### Volume per atom, minimum direct gap and formation energy, computed for crystals that contain aluminium

Calculations with PBE in VASP 6.6.1 gave the volume per atom, minimum direct gap and formation energy of 7 crystals that contain aluminium shown in the table. Mean atomic masses are obtained from the formulas and are independent of the calculations.

| crystal | structure | volume per atom (Å³) | minimum direct gap (eV) | formation energy (eV/atom) | mean atomic mass (u) |
|---|---|---|---|---|---|
| AlSbO3 | R-3c | 10.739 | 1.891 | −1.951 | 39.3 |
| NbAlO4 | P-4m2 | 10.073 | 2.190 | −2.648 | 30.6 |
| AlGaO3 | Pnma | 9.636 | 2.451 | −2.239 | 28.9 |
| Al2Ga2BP5 | R3m | 19.054 | 0.771 | −0.340 | 35.9 |
| Al4SbAs3 | Cm | 25.115 | 0.957 | −0.384 | 56.8 |
| AlGaIn6S8 | Amm2 | 27.315 | 1.136 | −0.567 | 65.1 |
| Al4P3N | P-43m | 17.708 | 0.618 | −0.646 | 26.9 |

A larger minimum direct gap mostly goes with a lower formation energy. Al4SbAs3 departs from the tendency relative to Al4P3N: minimum direct gap 0.957 eV against 0.618 eV, formation energy −0.384 eV/atom against −0.646 eV/atom. Its formation energy is thus higher although its minimum direct gap is larger. Minimum direct gap ranges from 0.618 eV for Al4P3N to 2.451 eV for AlGaO3. The 3 crystals that contain oxygen have a mean minimum direct gap of 2.177 eV. For the others, the mean is 0.870 eV.